A table of densities of states near the Fermi level for crystals of space group R-3m

For 6 crystals of space group R-3m, the densities of states near the Fermi level were calculated with BLYP in Quantum ESPRESSO, and the results are collected below. The crystal structures had been relaxed beforehand with a different method, PBE. The column with the mean atomic mass comes from the formula of each crystal, not from the calculations.

| crystal | DOS within 0.2 eV of the Fermi level (states/eV per atom) | mean atomic mass (u) |
|---|---|---|
| CrNi3 | 1.5 | 57.0 |
| CrCo3 | 1.4 | 57.2 |
| Ni2H | 1.1 | 39.5 |
| Fe3Co2 | 0.8 | 57.1 |
| Cd2SbI | 0.3 | 118.4 |
| Cd2AsI | 0.3 | 106.7 |

For CrCo3 and Fe3Co2, the mean atomic masses nearly agree at 57.2 u and 57.1 u, while the densities of states near the Fermi level, 1.4 states/eV per atom and 0.8 states/eV per atom, are clearly apart. On the whole, the density of states near the Fermi level is lower where the mean atomic mass is higher, although the rule is not strict. Not every pair fits, however. Compared with Ni2H, CrNi3 has the higher mean atomic mass, 57.0 u against 39.5 u, and still its density of states near the Fermi level of 1.5 states/eV per atom is higher than the 1.1 states/eV per atom of Ni2H.